Energy above the bulk, work function, mean nearest-neighbour distance and density of states near the Fermi level in a set of sheets that contain tellurium

The table below lists energy above the bulk, work function, mean nearest-neighbour distance and density of states near the Fermi level for 6 sheets that contain tellurium, all calculated with PBE+D3(BJ) in VASP 6.6.1.

```
crystal,form,energy above the bulk (J/m²),work function (eV),mean nearest-neighbour distance (Å),DOS within 0.2 eV of the Fermi level (states/eV per atom)
LaYTe6,2 layers,0.400,4.85,3.131,0.237
TaTe2,5 layers,0.707,5.01,2.788,0.804
SiTe2,single layer,0.417,4.71,2.708,0.444
IrTe2,2 layers,1.091,4.80,2.660,0.678
TaVTe4,single layer,0.604,4.47,2.729,0.507
TaWTe4,single layer,0.667,4.85,2.746,0.650
```

Of all entries, LaYTe6 shows the largest mean nearest-neighbour distance, 3.131 Å, and IrTe2 the smallest, 2.660 Å. Mostly, the crystals with a larger work function also show a larger mean nearest-neighbour distance. Not every crystal follows the trend. For IrTe2 the work function is 4.80 eV, larger than the 4.47 eV of TaVTe4, and still its mean nearest-neighbour distance (2.660 Å) is smaller than that of TaVTe4 (2.729 Å).